### Calculated maximum shift of a host atom and outward shift of the neighbours for point defects in crystals that contain gallium

The maximum shift of a host atom and outward shift of the neighbours given below were computed for 13 point defects in crystals that contain gallium at the PBE level, with VASP 6.6.1 used for all runs.

| crystal | crystal structure | defect | max. shift of a host atom (Å) | mean outward shift of neighbours (Å) |
|---|---|---|---|---|
| AlGa3In2N6 | P3m1 | Al-on-In antisite (site 1 of 2), cell of 36 atoms | 0.249 | -0.213 |
| AlGaIn2Sb4 | P-4m2 | Ga-on-Sb antisite (next to 2 Ga and 2 In), cell of 32 atoms | 0.196 | -0.142 |
| AlGaIn2O6 | R3 | Al-on-Ga antisite, cell of 40 atoms | 0.071 | -0.059 |
| GaN | wurtzite | N vacancy, cell of 35 atoms | 0.051 | -0.048 |
| Ga5InN6 | P3m1 | N vacancy (site 5 of 6), cell of 35 atoms | 0.092 | -0.038 |
| Ga4CdAs4Se | R3m | Ga-on-As antisite (site 3 of 4), cell of 30 atoms | 0.062 | -0.018 |
| GaInP2 | P3m1 | Ga vacancy (site 2 of 3), cell of 35 atoms | 0.175 | -0.016 |
| CaGa2GeTe | P6_3mc | Ge-on-Ga antisite (next to 1 Ga and 3 Te), cell of 30 atoms | 0.041 | 0.015 |
| Al3GaSb2P2 | P-4m2 | P-on-Al antisite (next to 2 P and 2 Sb), cell of 32 atoms | 0.089 | 0.037 |
| AlGaInN3 | P3m1 | N vacancy (next to 3 Al and 1 In), cell of 35 atoms | 0.332 | 0.047 |
| GaAuO2 | P6_3/mmc | Au vacancy, cell of 31 atoms | 0.058 | 0.058 |
| Sc4GaInN6 | C2/m | Sc vacancy (site 1 of 2), cell of 23 atoms | 0.185 | 0.150 |
| Ga2InN3 | P6_3mc | Ga vacancy (site 1 of 2), cell of 35 atoms | 0.420 | 0.373 |

The largest maximum shift of a host atom in the table is found for the Ga vacancy in Ga2InN3 (0.420 Å), and the smallest maximum shift of a host atom for the Ge-on-Ga antisite in CaGa2GeTe (0.041 Å). Within this table, outward shift of the neighbours cannot be predicted from maximum shift of a host atom in any evident way. A mean maximum shift of a host atom of 0.215 Å is obtained for the 8 crystals that contain indium, compared with 0.060 Å for the others.